The following values of defect formation energy and maximum gap near the Fermi level were computed for 15 point defects in crystals that contain oxygen. All calculations were performed with LDA in Quantum ESPRESSO.

| crystal | crystal structure | defect | defect formation energy (eV) | max. gap near the Fermi level (eV) |
|---|---|---|---|---|
| SiO2 | P4_32_12 | O vacancy, cell of 23 atoms | 0.90 | 5.5 |
| Al3GaO6 | R3 | Al-on-Ga antisite, cell of 40 atoms | -3.06 | 5.2 |
| La2Si3O9 | P6_3/m | O interstitial, cell of 29 atoms | 0.88 | 4.3 |
| ZrHfO4 | Pc | Hf-on-Zr antisite, cell of 24 atoms | -0.36 | 3.8 |
| HfO2 | P4_2/nmc | Hf vacancy, cell of 23 atoms | 5.77 | 3.6 |
| LiNbO3 | R3c | Li-on-Nb antisite, cell of 40 atoms | 13.52 | 3.3 |
| CaZrO3 | P3m1 | O interstitial, +2% biaxial strain in the (0001) plane, cell of 31 atoms | -0.22 | 3.2 |
| MgGa2O4 | spinel | Ga-on-Mg antisite, cell of 28 atoms | 3.74 | 3.0 |
| Li2TaNbO6 | R3 | Nb vacancy, cell of 39 atoms | 18.85 | 2.4 |
| MgZnO2 | P-4m2 | Mg vacancy, cell of 31 atoms | 8.82 | 2.0 |
| ZrTiPb2O6 | P4mm | Pb vacancy (site 1 of 2), cell of 29 atoms | 4.79 | 1.9 |
| CsKO | half-Heusler | K vacancy, cell of 47 atoms | 1.12 | 1.8 |
| HfSnO4 | P2_1/m | O vacancy (next to 3 Sn), cell of 23 atoms | 3.87 | 1.4 |
| Zn3CdO4 | P3m1 | Zn-on-Cd antisite, cell of 32 atoms | -1.23 | 0.3 |
| ScInCu2O4 | P-3m1 | Sc interstitial, cell of 33 atoms | -0.72 | 0.2 |

At one end of the range lies the O vacancy in SiO2, whose maximum gap near the Fermi level of 5.5 eV is the largest in the table. At the other end lies the Sc interstitial in ScInCu2O4, with 0.2 eV. For the crystals listed here, the defect formation energy cannot be predicted from the maximum gap near the Fermi level in any clear way. The defects are neutral, and their energies are given for atoms exchanged with the pure elements.